For 7 crystals with the wurtzite structure, the lattice parameter c, bulk modulus, shear modulus and elastic constant C11 were calculated with AM05 in VASP. The results follow.

```
crystal  c (Å)  bulk modulus (GPa)  shear modulus (GPa)  C11 (GPa)
AlSb     7.168               52.24                   29      94.27
CdS      6.742               58.78                   18      85.06
MgS      6.439               56.38                   19      84.38
GaP      6.318               82.90                   53     160.74
ZnS      6.224               75.27                   35     123.58
GaN      5.180              186.19                  109     345.14
AlN      4.980              201.78                  120     380.64
```

Crystals with a higher bulk modulus tend to have a smaller lattice parameter c. CdS and MgS depart from this. CdS has the higher bulk modulus (58.78 GPa against 56.38 GPa), yet its lattice parameter c is larger (6.742 Å against 6.439 Å). The largest lattice parameter c in the table belongs to AlSb (7.168 Å), the smallest to AlN (4.980 Å).